Below are 11 crystals of four elements with their density and density of states near the Fermi level. The values come from calculations with LDA, run in VASP.

| crystal | structure | density (g/cm³) | DOS within 0.2 eV of the Fermi level (states/eV per atom) |
|---|---|---|---|
| CoNi2PtSi4 | Pm | 8.16 | 0.266 |
| ZrSi2Ge2C | Imm2 | 4.49 | 0.154 |
| BaNaTi2O6 | P4/mmm | 4.97 | 0.510 |
| TiNi2PdGe4 | Pm | 8.02 | 0.641 |
| Zr2HfCN2 | I4/mmm | 9.44 | 0.253 |
| Ca2TaBiO6 | P4/mmm | 6.54 | 0.124 |
| HfVW2N2 | P4mm | 14.79 | 0.426 |
| CaMoS2Cl | I-4m2 | 3.44 | 0.566 |
| CoPdPtSi3 | P4mm | 9.76 | 0.504 |
| Mg2PbAsBr3 | P4/mmm | 5.17 | 0.138 |
| Li2NbOsS6 | R3 | 4.85 | 0.649 |

Sorting these crystals by density of states near the Fermi level gives no clear order in density. Li2NbOsS6 has the highest density of states near the Fermi level in the table, 0.649 states/eV per atom. Ca2TaBiO6 has the lowest density of states near the Fermi level, 0.124 states/eV per atom. BaNaTi2O6 and CoPdPtSi3 have nearly the same density of states near the Fermi level, 0.510 states/eV per atom and 0.504 states/eV per atom. Their density differs clearly, 4.97 g/cm³ against 9.76 g/cm³. Some of these crystals exist only on paper. Calculations of this kind do not show which ones can be made.